In VASP 6.6.1, with PBEsol, the formation energy and net spin moment per atom were calculated for 12 crystals that contain rubidium, and the table reports the results.

```
crystal     structure  formation energy (eV/atom)  net moment per atom (μB)
RbZrFeAs2       I-4m2                       −0.49                      0.60
RbVO2          P4/mmm                       −0.59                      0.50
RbCuBr3          Pbcn                       −1.00                      0.15
RbFe2O6         Fd-3m                       −1.10                      0.77
RbNiCl3      P6_3/mmc                       −1.22                      0.40
Rb2ZnCoCl6      P-3m1                       −1.34                      0.30
Rb2ZnNiCl6      P-3m1                       −1.37                      0.20
RbKRhF6         F-43m                       −2.23                      0.11
Rb3RuF6        I4/mmm                       −2.27                      0.10
RbZr2FeO6        Amm2                       −2.45                      0.50
RbKVF6          F-43m                       −2.89                      0.11
Rb3CeF6         Fm-3m                       −3.15                      0.09
```

The net spin moment per atom ranges from 0.09 μB for Rb3CeF6 to 0.77 μB for RbFe2O6. Crystals with a larger net spin moment per atom mostly have a higher formation energy as well. With a net spin moment per atom of 0.50 μB, RbZr2FeO6 exceeds RbCuBr3 (0.15 μB) in this respect, yet the formation energy of RbZr2FeO6, −2.45 eV/atom, is lower than that of RbCuBr3, −1.00 eV/atom. Of the entries, 3 contain iron, and their mean net spin moment per atom is 0.62 μB, compared with 0.22 μB for the remaining crystals.